### Energy above the bulk and effective electron mass computed for single layers

For 7 single layers we calculated the energy above the bulk and effective electron mass with vdW-DF-cx, using SIESTA, and the results are collected in the table below.

| crystal | energy above the bulk (J/m²) | electron mass (mₑ) |
|---|---|---|
| CdCl2 | 0.29 | 0.5 |
| MoO3 | 0.36 | 0.6 |
| ZrNCl | 0.27 | 0.6 |
| MoTe2 | 0.40 | 0.6 |
| LaIO | 0.30 | 0.7 |
| BN | 0.55 | 0.9 |
| YCl3 | 0.20 | 1.8 |

At one end of the range sits BN, whose energy above the bulk is 0.55 J/m², and at the other end sits YCl3, with 0.20 J/m². Across this set, knowing the effective electron mass of a crystal says little about its energy above the bulk. Taken as a group, the 3 crystals that contain chlorine average 0.25 J/m² in energy above the bulk, against 0.40 J/m² for all other entries.